Below are gap between filled and empty levels, outward shift of the neighbours and maximum shift of a host atom of 16 point defects in crystals that contain selenium. None of the values is measured. They were computed in GPAW with PBE.

```
crystal	crystal structure	defect	gap between filled and empty levels (eV)	mean outward shift of neighbours (Å)	max. shift of a host atom (Å)
Ga2SeS	–	Se-on-S antisite, sheet, cell of 48 atoms	1.777	0.0	0.068
CsAuSe	Cmcm	Cs-on-Au antisite, cell of 24 atoms	1.654	0.4	0.738
WSeS	–	Se vacancy, sheet, cell of 35 atoms	1.255	0.0	0.151
GaSe	–	Se vacancy, sheet, cell of 35 atoms	0.808	-0.3	0.316
Bi2Se3	–	Se vacancy (3-fold site), sheet, cell of 34 atoms	0.494	-0.1	0.123
CdSe	zinc blende	Se-on-Cd antisite, cell of 32 atoms	0.489	0.1	0.137
Bi2TeSe2	–	Te vacancy, sheet, cell of 34 atoms	0.432	-0.1	0.152
K2Pt4Se3S3	Cm	Se vacancy (site 1 of 2), cell of 23 atoms	0.267	-0.1	0.378
Pt4SeS7	–	Pt vacancy (next to 6 S), sheet, cell of 35 atoms	0.217	0.3	0.277
SnSe	rock salt	Se vacancy, cell of 31 atoms	0.168	-0.2	0.509
Cd2HgSeS2	P3m1	Hg-on-Cd antisite (next to 1 S and 3 Se), cell of 24 atoms	0.063	0.0	0.032
BiSb3Te4Se2	–	Sb-on-Se antisite (next to 1 Bi and 5 Sb), sheet, cell of 20 atoms	0.000	0.0	0.121
Zn2CdSe3	P3m1	Zn vacancy (site 2 of 2), cell of 23 atoms	0.000	-0.1	0.261
BaAg2SnSe4	I222	Ba vacancy, cell of 31 atoms	0.000	0.1	0.346
Y2SeO2	P-3m1	Y vacancy, cell of 29 atoms	0.000	0.3	0.314
Mn6TeSe5	R32	Se vacancy (site 2 of 2), cell of 23 atoms	0.000	0.2	0.235
```

No clear trend links the gap between filled and empty levels to the maximum shift of a host atom here. The largest maximum shift of a host atom belongs to the Cs-on-Au antisite in CsAuSe, at 0.738 Å. The smallest belongs to the Hg-on-Cd antisite in Cd2HgSeS2, at 0.032 Å.